# Crystals of space group R3m that contain selenium and their longitudinal speed of sound, shear modulus, elastic constant C11 and elastic constant C13

Table entries give the longitudinal speed of sound, shear modulus, elastic constant C11 and elastic constant C13 for 10 crystals of space group R3m that contain selenium. These values come from Stillinger-Weber calculations carried out in LAMMPS.

```
crystal	longitudinal speed of sound (km/s)	shear modulus (GPa)	C11 (GPa)	C13 (GPa)
Zn3CdSe3S	4.82	34.58	127.9	44.6
Zn7Se5S2	4.79	29.85	114.7	51.7
ZnCd2HgSe2S2	4.25	32.82	109.9	37.9
ZnCdSe2	4.25	30.04	112.5	34.6
Zn6CdTe4Se3	4.17	25.50	108.6	40.7
Zn3Hg2Se4S	3.90	25.70	106.6	42.7
Zn2CdHgSe4	3.88	26.12	106.4	36.6
Cd5Te4Se	3.54	21.52	75.5	27.7
Cd4HgTe4Se	3.37	20.21	73.8	28.6
Cd2Hg3Te2Se3	3.18	19.47	75.1	32.2
```

The elastic constant C11 ranges from 73.8 GPa for Cd4HgTe4Se to 127.9 GPa for Zn3CdSe3S. In general, the elastic constant C11 rises with the longitudinal speed of sound, though not in every case. The tendency does not hold for Cd4HgTe4Se and Cd2Hg3Te2Se3. Of the two, Cd4HgTe4Se has the higher longitudinal speed of sound, at 3.37 km/s compared with 3.18 km/s. Its elastic constant C11, however, is lower: 73.8 GPa compared with 75.1 GPa.